## Band gap, electron affinity and ionisation energy for a set of sheets that contain sulfur

This entry records calculated band gap, electron affinity and ionisation energy for 7 sheets that contain sulfur. All values were obtained with vdW-DF-cx as implemented in VASP. All calculations start from geometries relaxed with PBE+D3(BJ).

```
crystal                 form  band gap (eV)  electron affinity (eV)  ionisation energy (eV)
MoS2                4 layers            0.9                   4.466                   5.365
In2S3           single layer            1.0                   5.907                   6.932
ZrHf2S6         single layer            1.1                   5.313                   6.433
Mo2Se3S             2 layers            1.1                   4.362                   5.511
In2SeS              2 layers            1.2                   4.699                   5.884
Cu2WS4              3 layers            1.4                   4.342                   5.787
GaS      parallel, S over Ga            2.1                   3.997                   6.059
```

On the whole, the electron affinity is smaller where the band gap is larger, though the tendency is not strict. The tendency does not hold for ZrHf2S6 and MoS2. Although the band gap of ZrHf2S6 is larger (1.1 eV, compared with 0.9 eV), its electron affinity of 5.313 eV is larger than the 4.466 eV of MoS2. GaS shows the largest band gap, 2.1 eV, whereas MoS2 shows the smallest, 0.9 eV.